Calculated mean nearest-neighbour distance, formation energy and density of crystals that contain gallium

I ran PET-OMat-S calculations in UPET for 13 crystals that contain gallium, and the table gives the resulting mean nearest-neighbour distance, formation energy and density. The mean atomic mass follows from the formula alone and was not calculated.

| crystal | structure | mean atomic mass (u) | mean nearest-neighbour distance (Å) | formation energy (eV/atom) | density (g/cm³) |
|---|---|---|---|---|---|
| Y2GaBBi4 | P3m1 | 136.78 | 2.751 | 0.2160 | 6.587 |
| Ga2AsN | Pmc2_1 | 57.09 | 2.127 | −0.2078 | 5.568 |
| ZnGa2S4 | Cccm | 47.58 | 2.374 | −0.4303 | 3.866 |
| Ga2Cu2SeS3 | C2 | 55.21 | 2.325 | −0.5495 | 4.603 |
| YGaInN3 | Imm2 | 52.58 | 2.233 | −0.4581 | 6.909 |
| TiGa5Fe2 | I4/mmm | 63.52 | 2.612 | −0.1971 | 7.324 |
| AlGa2N3 | Imm2 | 34.74 | 1.923 | −0.8250 | 5.072 |
| Al2GaAs2N | P3m1 | 47.92 | 2.203 | −0.2764 | 4.118 |
| GaAgTeSe | P4mm | 96.04 | 2.891 | 0.0551 | 6.783 |
| Al2Ga3SbN6 | Cm | 39.08 | 1.951 | −0.4987 | 5.269 |
| ScGaP | P-62m | 48.55 | 2.634 | −0.6221 | 4.645 |
| Ga2In5As3P4 | R3m | 75.87 | 2.547 | −0.2307 | 4.808 |
| AlGa2P2N | P3m1 | 40.40 | 2.154 | −0.3730 | 3.806 |

At the upper end of the mean nearest-neighbour distance values is GaAgTeSe with 2.891 Å. At the lower end is AlGa2N3 with 1.923 Å. On the whole, the mean nearest-neighbour distance follows the mean atomic mass: where the mean atomic mass is higher, the mean nearest-neighbour distance is usually larger too. This does not hold for Ga2AsN and ZnGa2S4. Although the mean atomic mass of Ga2AsN is higher (57.09 u compared with 47.58 u), its mean nearest-neighbour distance is smaller (2.127 Å compared with 2.374 Å). As a caveat, the calculations do not demonstrate that all of these crystals can be produced. Some of them have so far been described only on paper.